Below are the surface energy and mean nearest-neighbour distance of 10 films that contain indium. All values were calculated with PET-OMat-S using UPET.

```
crystal	crystal structure	film	surface energy (J/m²)	mean nearest-neighbour distance (Å)
In2AgSn(110)	P4/mmm	4.7 Å	0.4	3.03
In2Ir(110)	antifluorite	8.9 Å	0.9	2.73
KInS2(11-20)	R-3m	5.9 Å	0.3	2.68
InPd2Sb(100)	Pmn2_1	3.9 Å	0.7	2.65
AlInSbAs(110)	P222_1	13.1 Å	0.4	2.59
In2SeS2(100)	C2	9.9 Å	0.2	2.54
In4CdP4Se(11-20)	R3m	4.2 Å	0.4	2.52
AlGaInAs3(010)	Imm2	8.3 Å	0.5	2.51
GaInSbP(11-20)	R3m	4.2 Å	0.4	2.46
GaInN2(11-20)	P3m1	10.1 Å	1.2	1.98
```

Knowing the mean nearest-neighbour distance of a crystal in this table tells us little about its surface energy. The surface energy ranges from 0.2 J/m² for In2SeS2(100) up to 1.2 J/m² for GaInN2(11-20).